# Crystals that contain germanium: effective hole masses

This page collects 9 crystals that contain germanium together with their effective hole masses, which we calculated with mBJ using VASP 6.6.1. Before these calculations, all structures were relaxed with PBEsol. Unlike the other columns, the mean atomic mass comes straight from the formula rather than from the calculations.

```
crystal,hole mass (mₑ),mean atomic mass (u)
GePbSeS (R3m),0.1,97.7
Ge2BiSbS5 (Cm),0.2,70.7
SiGe11 (Cm),0.1,68.9
Mg8GeSn3 (Pm-3m),0.2,51.9
ZrHfSiGeO8 (I-4m2),3.2,41.5
HfTiSiGeO8 (I-4m2),3.1,37.9
TiGeO3 (cubic perovskite),0.5,33.7
SiGeO4 (P2_1),3.8,27.5
Si5GeN8 (Pm),1.5,23.2
```

Taken as a group, the 4 crystals that contain oxygen have a mean effective hole mass of 2.6 mₑ, the others one of 0.4 mₑ. The effective hole mass and the mean atomic mass broadly move in opposite directions here, with a larger effective hole mass typically paired with a lower mean atomic mass. ZrHfSiGeO8 and TiGeO3 break the pattern: ZrHfSiGeO8 has the larger effective hole mass of the two (3.2 mₑ versus 0.5 mₑ), and still its mean atomic mass (41.5 u) is higher than that of TiGeO3 (33.7 u).

It should be kept in mind that some of these crystals exist only on paper, and calculations like these cannot show whether they can be made.